The mean nearest-neighbour distance and density of 7 crystals of space group Cm were obtained from PBE calculations run in GPAW 26.7.0, and the results are tabulated here. The mean atomic mass in the table was not a result of the calculations but followed from the formula.

| crystal | mean nearest-neighbour distance (Å) | mean atomic mass (u) | density (g/cm³) |
|---|---|---|---|
| MnZnTe2 | 2.6756 | 94 | 5.2 |
| ScInS3 | 2.5343 | 51 | 3.8 |
| SiGe9 | 2.4703 | 68 | 4.8 |
| NbVAs4 | 2.5833 | 74 | 7.1 |
| Si2Ge3Sn5 | 2.5943 | 87 | 5.0 |
| Hg6Se5S | 2.6764 | 136 | 7.5 |
| Zn2TeSe | 2.5368 | 84 | 5.3 |

The calculated mean nearest-neighbour distance was largest for Hg6Se5S (2.6764 Å) and smallest for SiGe9 (2.4703 Å). In most cases, a larger mean nearest-neighbour distance went with a higher mean atomic mass. The tendency did not hold for ScInS3 and SiGe9. ScInS3 had a mean nearest-neighbour distance of 2.5343 Å and a mean atomic mass of 51 u, while SiGe9 had 2.4703 Å and 68 u, so the larger mean nearest-neighbour distance came with the lower mean atomic mass. The mean nearest-neighbour distance of MnZnTe2, 2.6756 Å, was close to that of Hg6Se5S, 2.6764 Å. Their mean atomic masses differed clearly, however: 94 u against 136 u.